## Poisson's ratio, longitudinal speed of sound, mean nearest-neighbour distance and effective electron mass of crystals of three elements

The table below lists Poisson's ratio, longitudinal speed of sound, mean nearest-neighbour distance and effective electron mass for 14 crystals of three elements, calculated with LDA in VASP 6.6.1.

<table>
<tr><th>crystal</th><th>structure</th><th>Poisson's ratio</th><th>longitudinal speed of sound (km/s)</th><th>mean nearest-neighbour distance (Å)</th><th>electron mass (mₑ)</th></tr>
<tr><td>Li2TeO3</td><td>Cc</td><td>0.3085</td><td>4.6</td><td>1.9101</td><td>0.907</td></tr>
<tr><td>AgBiF4</td><td>R-3m</td><td>0.3656</td><td>4.0</td><td>2.3219</td><td>0.801</td></tr>
<tr><td>CaClF</td><td>P4/nmm</td><td>0.2836</td><td>6.0</td><td>2.4949</td><td>0.589</td></tr>
<tr><td>Li5Br2Cl3</td><td>R-3m</td><td>0.2299</td><td>4.9</td><td>2.5366</td><td>0.494</td></tr>
<tr><td>Sc2ZnO4</td><td>spinel</td><td>0.3035</td><td>7.9</td><td>2.0182</td><td>0.453</td></tr>
<tr><td>ScInN2</td><td>C2/m</td><td>0.2568</td><td>7.4</td><td>2.2290</td><td>0.451</td></tr>
<tr><td>MgSiO3</td><td>C2/m</td><td>0.2493</td><td>8.9</td><td>1.6943</td><td>0.441</td></tr>
<tr><td>K2TeCl6</td><td>Fm-3m</td><td>0.3144</td><td>3.5</td><td>2.7265</td><td>0.428</td></tr>
<tr><td>AlBN2</td><td>R3m</td><td>0.2636</td><td>11.7</td><td>1.6440</td><td>0.402</td></tr>
<tr><td>CsK3Cl4</td><td>Im-3m</td><td>0.2646</td><td>3.9</td><td>3.2546</td><td>0.386</td></tr>
<tr><td>KTaO3</td><td>cubic perovskite</td><td>0.2456</td><td>7.4</td><td>2.1452</td><td>0.373</td></tr>
<tr><td>TiSiC2</td><td>P3m1</td><td>0.3150</td><td>8.9</td><td>1.9031</td><td>0.240</td></tr>
<tr><td>HfRhBi</td><td>half-Heusler</td><td>0.3279</td><td>4.2</td><td>2.7282</td><td>0.202</td></tr>
<tr><td>Cd4Te3S</td><td>Pmm2</td><td>0.3582</td><td>3.5</td><td>2.6450</td><td>0.053</td></tr>
</table>

The 3 crystals that contain tellurium have a mean longitudinal speed of sound of 3.9 km/s, the others one of 6.8 km/s. On the whole, the mean nearest-neighbour distance falls as the longitudinal speed of sound rises: where the longitudinal speed of sound is higher, the mean nearest-neighbour distance is mostly smaller. The tendency does not hold for ScInN2 and Li2TeO3. Although ScInN2 has the higher longitudinal speed of sound, 7.4 km/s compared with 4.6 km/s, its mean nearest-neighbour distance of 2.2290 Å is larger than the 1.9101 Å of Li2TeO3.